## Table: formation energy, density and mean nearest-neighbour distance for crystals that contain molybdenum

The table below lists the formation energy, density and mean nearest-neighbour distance of 9 crystals that contain molybdenum, which I calculated with PET-OMat-S in UPET. Unlike the other values, the mean atomic mass follows from the chemical formula and not from the calculations.

```
crystal     structure  formation energy (eV/atom)  mean atomic mass (u)  density (g/cm³)  mean nearest-neighbour distance (Å)
Nb2WMo2          R-3m                       -0.07                   112            11.12                               2.7649
Ga2Mo3         P4/mbm                        0.07                    85             9.22                               2.5434
Mo3C             Pnma                        0.01                    75             9.69                               2.2095
NiMo           P4/mmm                        0.01                    77             9.79                               2.6165
TiMo2CN2        P-3m1                       -0.60                    47             7.75                               2.1363
AlPtMo6         P-4m2                       -0.19                   100            10.69                               2.5450
W2MoSi4Ge2       C2/m                       -0.23                    80             9.37                               2.6202
Ta3Mo5          Im-3m                       -0.15                   128            12.80                               2.7826
TaMo             Cmmm                       -0.09                   138            13.59                               2.7659
```

The density ranges from 7.75 g/cm³ for TiMo2CN2 up to 13.59 g/cm³ for TaMo. Where the mean atomic mass is higher, the density is mostly higher as well. I would point to Ga2Mo3 and Mo3C as a case that goes against this. Although Ga2Mo3 has the higher mean atomic mass (85 u, compared with 75 u), its density (9.22 g/cm³) is lower than that of Mo3C (9.69 g/cm³). Density is mass over volume per atom, so Ga2Mo3 can be less dense than Mo3C with heavier atoms only because each atom takes more room, at 15.385 Å³ against 12.852 Å³.